Films with (110) faces and their electron affinity, band gap and ionisation energy

What follows is a table of 7 films with (110) faces with their electron affinity, band gap and ionisation energy. None of the values is measured. All were calculated at the PBEsol level using CP2K. The crystal structures were relaxed beforehand with HSE06.

```
crystal,crystal structure,film,electron affinity (eV),band gap (eV),ionisation energy (eV)
Ca2Ge3O8(110),C2/m,5.1 Å,3.91,3.1,7.03
LaTaO4(110),Cmc2_1,3.8 Å,1.72,4.2,5.92
SrGeF6(110),Fm-3m,11.9 Å,3.18,4.8,8.01
Ba2Sn3O8(110),C2/m,11.4 Å,2.99,1.9,4.91
LaNbO4(110),C2/c,14.6 Å,1.25,4.0,5.26
Mg2V2O7(110),C2/m,10.1 Å,4.67,2.9,7.60
La2SeNF(110),C2/m,11.4 Å,2.60,1.9,4.52
```

On the whole, crystals with a larger band gap also have a higher ionisation energy, though the pattern is not without exceptions. The tendency does not always hold. For LaTaO4(110) the band gap is 4.2 eV, for Mg2V2O7(110) it is 2.9 eV. The ionisation energy of LaTaO4(110) is 5.92 eV, which is lower than the 7.60 eV of Mg2V2O7(110).